### Outward shift of the neighbours and maximum shift of a host atom of point defects in crystals that contain carbon

Each row is one of 12 point defects in crystals that contain carbon. The columns give the outward shift of the neighbours and maximum shift of a host atom. These were calculated in UPET 0.3.1 with PET-MAD-S 1.6.

\begin{tabular}{lrrrr}
\hline
crystal & crystal structure & defect & mean outward shift of neighbours (Å) & max. shift of a host atom (Å) \\
\hline
Si2Ge5C & P3m1 & C vacancy, cell of 31 atoms & -1.01 & 1.013 \\
MoSiC2 & R3m & C vacancy (4-fold site), cell of 27 atoms & 0.02 & 0.580 \\
Si9C & I-4m2 & C vacancy, cell of 49 atoms & 0.32 & 0.377 \\
Zr4MoC5 & R-3m & C vacancy (site 3 of 3), cell of 29 atoms & 0.20 & 0.330 \\
WSiC2 & P3m1 & W vacancy (site 2 of 2), cell of 31 atoms & 0.09 & 0.324 \\
TiSi4C5 & R3m & C vacancy (site 5 of 5), cell of 39 atoms & 0.10 & 0.130 \\
Hf2Ti4C3N3 & Cm & C vacancy (next to 1 Hf and 5 Ti), cell of 35 atoms & 0.10 & 0.117 \\
HfTa2C3 & Immm & C vacancy (site 1 of 2), cell of 29 atoms & 0.07 & 0.112 \\
TaNbC2 & R-3m & Ta vacancy, cell of 27 atoms & 0.02 & 0.104 \\
Ta3NbC4 & P-6m2 & Ta vacancy (site 2 of 2), cell of 31 atoms & 0.06 & 0.086 \\
Ta3Nb2C5 & C2/m & Ta-on-Nb antisite, cell of 30 atoms & -0.03 & 0.038 \\
ZrTi2CN2 & I4mm & N-on-C antisite, cell of 30 atoms & 0.02 & 0.030 \\
\hline
\end{tabular}

The maximum shift of a host atom and the outward shift of the neighbours show no clear relation in this table. The mean maximum shift of a host atom is 0.485 Å for the crystals that contain silicon. There are 5 of them. The mean for all other crystals is 0.117 Å.